## A comparison of band gaps across crystals that contain bromine

For 12 crystals that contain bromine, the band gaps were calculated with HSE06@PBE using GPAW, and the results are gathered in the following table. The calculations start from crystal structures that had already been relaxed with rVV10. Whereas the other quantities were calculated, the mean atomic mass is obtained directly from the formula of each crystal.

```
crystal	structure	band gap (eV)	mean atomic mass (u)
BaSnBr4	P4/nmm	3.428	95.9
SrSnBr4	P4/nmm	3.327	87.7
PbBr2	R-3m	3.286	122.3
PbBr2	CdI2 type	3.176	122.3
CdGe2Br6	P-3m1	3.002	81.9
Pb3I5Br	P3m1	2.755	148.4
Ge3I5Br	P3m1	2.357	103.6
GeSnI2Br2	P2/m	2.286	100.8
Sn3I5Br	P3m1	2.191	118.9
SnPbBr4	P4/nmm	2.009	107.6
GeSnBr4	P4/nmm	1.960	85.2
CdSnBr4	P4/nmm	0.797	91.8
```

Of all the crystals listed, BaSnBr4 shows the largest band gap (3.428 eV), while the smallest band gap belongs to CdSnBr4 (0.797 eV). For the crystals considered here, knowing the band gap says little about the mean atomic mass, as no consistent relation between them can be seen. Along Ge3I5Br 2.357 eV, Sn3I5Br 2.191 eV, Pb3I5Br 2.755 eV, where the changing element moves down its group, the band gap goes up at some steps and down at others.